Films with (101) faces: minimum direct gap, ionisation energy, surface energy and mean nearest-neighbour distance

The table lists minimum direct gap, ionisation energy, surface energy and mean nearest-neighbour distance for 13 films with (101) faces, calculated with HSE06 in the unnamed plane-wave code.

\begin{tabular}{lrrrrrr}
\hline
crystal & crystal structure & film & minimum direct gap (eV) & ionisation energy (eV) & surface energy (J/m²) & mean nearest-neighbour distance (Å) \\
\hline
SrB2C2(101) & I4/mcm & 8.9 Å & 1.1 & 4.0 & 1.266 & 1.7319 \\
HfO2(101) & P4\_2/nmc & 8.8 Å & 6.1 & 7.7 & 1.197 & 2.0685 \\
SrAlGaS4(101) & P4/nbm & 9.2 Å & 3.6 & 6.7 & 0.681 & 2.3106 \\
LaNbO4(101) & I4\_1/a & 4.9 Å & 5.8 & 7.7 & 0.766 & 1.9074 \\
YVO4(101) & I4\_1/a & 9.1 Å & 4.8 & 7.0 & 0.928 & 1.7857 \\
CaWO4(101) & I4\_1/a & 14.2 Å & 5.9 & 7.3 & 0.562 & 1.8753 \\
ScVO4(101) & I4\_1/a & 13.2 Å & 4.3 & 7.6 & 0.746 & 1.7673 \\
Sr3Al2O6(101) & I4/mmm & 3.7 Å & 4.2 & 5.8 & 0.919 & 1.9874 \\
BeO(101) & P4\_2/mnm & 7.0 Å & 7.1 & 8.3 & 1.703 & 1.5416 \\
LaZnPO(101) & P4/nmm & 10.9 Å & 1.8 & 3.1 & 0.826 & 2.3535 \\
TiO2(101) & I4\_1/amd & 10.5 Å & 4.6 & 8.5 & 0.563 & 1.8541 \\
SrAlGaSe4(101) & P4/nbm & 9.6 Å & 2.9 & 6.3 & 0.556 & 2.4498 \\
SiO2(101) & P4\_12\_12 & 12.3 Å & 7.3 & 9.4 & 0.620 & 1.6153 \\
\hline
\end{tabular}

The largest minimum direct gap in the table belongs to SiO2(101), at 7.3 eV. At the other end is SrB2C2(101), with 1.1 eV. There is a tendency for the minimum direct gap to be larger in crystals whose ionisation energy is higher. Compare TiO2(101) with CaWO4(101). With 8.5 eV, TiO2(101) has a higher ionisation energy than CaWO4(101) (7.3 eV), and still its minimum direct gap of 4.6 eV is smaller than that of CaWO4(101), which is 5.9 eV. The 10 crystals that contain oxygen have a mean minimum direct gap of 5.2 eV. The others average 2.5 eV.